The table lists the maximum zone-centre phonon frequency without LO shift, minimum optical phonon frequency and density of 6 crystals that contain arsenic, calculated with AM05 in VASP.

```
crystal   structure  max. phonon at Γ, no LO shift (cm⁻¹)  min. optical phonon at Γ (cm⁻¹)  density (g/cm³)
PtAs      NiAs type                                194.81                            47.12             12.8
In2SbAs        P3m1                                200.21                            35.59              5.6
Ga2SbAs       P-4m2                                232.86                            60.58              5.4
Ga3SbAs2      I-4m2                                246.59                            55.28              5.4
GaAlAs2        P3m1                                353.36                            63.84              4.5
Al3SbAs2      I-4m2                                363.94                            69.24              3.9
```

The density ranges from 3.9 g/cm³ for Al3SbAs2 to 12.8 g/cm³ for PtAs. The maximum zone-centre phonon frequency without LO shift and the density tend to move in opposite directions: a higher maximum zone-centre phonon frequency without LO shift usually comes with a lower density.